Calculated product of resistivity and mean free path and Young's modulus for crystals with the Heusler structure that contain ruthenium

The table below lists the product of resistivity and mean free path and Young's modulus of 10 crystals with the Heusler structure that contain ruthenium, calculated with PBE in VASP.

| crystal | resistivity × mean free path (×10⁻¹⁶ Ω m²) | Young's modulus (GPa) |
|---|---|---|
| Al2CoRu | 10.3 | 281.0 |
| Ru2SiAs | 9.0 | 248.7 |
| Ru2SiGe | 14.5 | 235.7 |
| RuWMo2 | 5.1 | 233.8 |
| FeRu2Sn | 14.3 | 230.7 |
| Al2NiRu | 12.9 | 221.6 |
| TiTaRu2 | 9.6 | 200.6 |
| TiNbRu2 | 9.7 | 185.0 |
| FeRu2Bi | 15.3 | 158.4 |
| AlRu2W | 9.2 | 132.6 |

The Young's modulus does not follow the product of resistivity and mean free path in any obvious pattern here. The Young's modulus ranges from 132.6 GPa for AlRu2W to 281.0 GPa for Al2CoRu.